## Survey of defect formation energy and density of states near the Fermi level across point defects in crystals that contain gallium

Below are 10 point defects in crystals that contain gallium. For each, the defect formation energy and density of states near the Fermi level were calculated with PBE, using GPAW.

```
crystal     crystal structure                                             defect  defect formation energy (eV)  DOS within 0.4 eV of the Fermi level (states/eV per atom)
Ta6GaPb                  Pm-3                       Ga vacancy, cell of 31 atoms                          4.04                                                        1.0
Ti2AlGa                  Cmmm                       Ga vacancy, cell of 31 atoms                          2.59                                                        0.9
Hf2Ga                  I4/mcm                Ga-on-Hf antisite, cell of 24 atoms                          1.84                                                        0.9
LiGa4Ru                P4/mmm                       Li vacancy, cell of 23 atoms                          0.91                                                        0.4
GaIn2SbAs2               P3m1        In vacancy (next to 4 As), cell of 23 atoms                          2.85                                                        0.4
Li2Ga4PtRh               R-3m                       Li vacancy, cell of 31 atoms                          0.56                                                        0.4
TaNbGa6                  C2/m                   H interstitial, cell of 25 atoms                          1.13                                                        0.3
GaBBi2                   P3m1                        B vacancy, cell of 35 atoms                         -2.39                                                        0.2
GaBi              zinc blende                Bi-on-Ga antisite, cell of 32 atoms                          0.97                                                        0.2
Ga4Sb3As                 P3m1  As-on-Sb antisite (site 1 of 3), cell of 32 atoms                         -0.26                                                        0.1
```

At the top of the range lies the Ga vacancy in Ta6GaPb, with a defect formation energy of 4.04 eV. At the bottom lies the B vacancy in GaBBi2, with -2.39 eV. A trend is visible. Crystals with a higher density of states near the Fermi level mostly show a higher defect formation energy. Not every pair follows this. The Ga-on-Hf antisite in Hf2Ga has a density of states near the Fermi level of 0.9 states/eV per atom, and the In vacancy in GaIn2SbAs2 one of 0.4 states/eV per atom. The defect formation energy of the Ga-on-Hf antisite in Hf2Ga is lower, however, at 1.84 eV compared with 2.85 eV. Here the defects carry no charge. Their energies are referenced to the pure elements, with which atoms are exchanged.